# Crystals of space group P1 that contain nitrogen: densities

Using VASP with PBE, the densities of 17 crystals of space group P1 that contain nitrogen were calculated, and they are listed in the following table. The mean atomic mass is taken from the formula, so it is not an output of the calculations.

\begin{tabular}{lrr}
\hline
crystal & density (g/cm³) & mean atomic mass (u) \\
\hline
ZnSnN & 6.3 & 66.03 \\
ScAl3N4 & 3.3 & 22.74 \\
N & 0.8 & 14.01 \\
Ga4TlB5N10 & 5.8 & 33.87 \\
GaInBN3 & 5.7 & 39.56 \\
AlGa3N2 & 5.1 & 44.03 \\
GaN & 5.6 & 41.87 \\
W3N2 & 14.9 & 115.91 \\
GaAlN2 & 4.6 & 31.18 \\
Si3N & 2.8 & 24.57 \\
Al7C6N7 & 2.6 & 17.95 \\
Ca4Si3N & 2.3 & 32.32 \\
Si7N8O2 & 2.7 & 20.04 \\
Al4N3 & 3.0 & 21.42 \\
Li3ZrN & 2.9 & 25.21 \\
Ga8In4N11 & 6.2 & 50.92 \\
LiZrN & 3.3 & 37.39 \\
\hline
\end{tabular}

The density of W3N2, 14.9 g/cm³, is the highest value in the table, and that of N, 0.8 g/cm³, is the lowest. The mean atomic mass and the density tend to rise together: a higher mean atomic mass usually goes with a higher density. Ca4Si3N goes against this tendency: its mean atomic mass is higher than that of Al4N3 (32.32 u against 21.42 u), yet its density is lower (2.3 g/cm³ against 3.0 g/cm³). The atoms of Ca4Si3N are heavier on average, yet Ca4Si3N is the less dense of the two. This is because they take up more room, with a volume per atom of 23 Å³ against 12 Å³ for Al4N3.